Calculated Young's modulus and transverse speed of sound of crystals that contain palladium

This table lists 7 crystals that contain palladium together with their Young's modulus and transverse speed of sound, each computed with PBEsol as implemented in the unnamed code.

```
crystal,Young's modulus (GPa),transverse speed of sound (km/s)
PdRu (P-3m1),253.7,2.8
AlCuPd2 (I4/mmm),174.2,2.6
Pd6SiGe2 (P-62m),149.7,2.3
InPd5 (P-62m),147.9,2.1
Pd2Pt7 (P-31m),192.9,1.9
CuAuPd4Sn2 (Pmmm),101.3,1.7
PdSn2 (fluorite),62.9,1.6
```

Of the crystals considered, PdRu has the highest Young's modulus, at 253.7 GPa, whereas PdSn2 has the lowest, at 62.9 GPa. A higher Young's modulus is, for the most part, accompanied by a higher transverse speed of sound. Comparing Pd2Pt7 with Pd6SiGe2 illustrates a departure from the trend. With a Young's modulus of 192.9 GPa against 149.7 GPa, Pd2Pt7 might be expected to follow the pattern, yet its transverse speed of sound of 1.9 km/s is lower than the 2.3 km/s found for Pd6SiGe2.